# The bulk modulus, elastic constant C11 and mean nearest-neighbour distance of crystals that contain sulfur

Below you will find 7 crystals that contain sulfur, each with its bulk modulus, elastic constant C11 and mean nearest-neighbour distance. These numbers were calculated, not measured: the method is SevenNet-l3i5, and the program is SevenNet.

```
crystal    structure  bulk modulus (GPa)  C11 (GPa)  mean nearest-neighbour distance (Å)
Na3AsS4        P-43m                 5.3      12.52                               2.4380
Zn6Se5S           R3                59.2      90.64                               2.4361
Sn2TeS        P4/mmm                46.8      73.99                               3.0593
Cd2TeS        P4/mmm                61.6      94.31                               2.9051
LiMn4CuS8      F-43m                78.0     101.94                               2.3017
LiHf4CuS8      F-43m                76.8      98.24                               2.3939
AlGaS3           R-3                90.0     152.72                               2.3962
```

If you sort the crystals by bulk modulus, they come out in exactly the same order as when you sort them by elastic constant C11, without exception. The highest elastic constant C11 belongs to AlGaS3 (152.72 GPa), and the lowest to Na3AsS4 (12.52 GPa).